## Crystals of space group Im-3m compared by volume per atom and Poisson's ratio

Using the unnamed code at the PBEsol level, the volume per atom and Poisson's ratio were obtained for 16 crystals of space group Im-3m. They are listed below.

```
crystal	volume per atom (Å³)	Poisson's ratio
K4I3Cl	35.3	0.284
Rb4Br3Cl	32.8	0.259
Th4AsP3	22.0	0.306
Y3ScCu4	19.2	0.302
YSc3Cu4	17.4	0.305
Sc4AlRu3	16.5	0.307
Nb3W5	16.3	0.315
Ta3W5	16.3	0.326
V3W5	14.6	0.329
Hf3VCo4	14.4	0.327
Al4RhRu3	13.2	0.277
HfV3Co4	12.6	0.357
AlNi4Ge3	12.2	0.406
MnNi4Ge3	12.0	0.401
MnAl3Ni4	11.7	0.320
Al4CoNi3	11.6	0.315
```

Of all the entries, K4I3Cl has the largest volume per atom, at 35.3 Å³. The smallest is that of Al4CoNi3, at 11.6 Å³. The volume per atom tends to fall as the Poisson's ratio rises. The tendency does not hold for Sc4AlRu3 and Al4RhRu3. Although Sc4AlRu3 has the higher Poisson's ratio of the two (0.307, 0.277), its volume per atom of 16.5 Å³ is larger than the 13.2 Å³ of Al4RhRu3.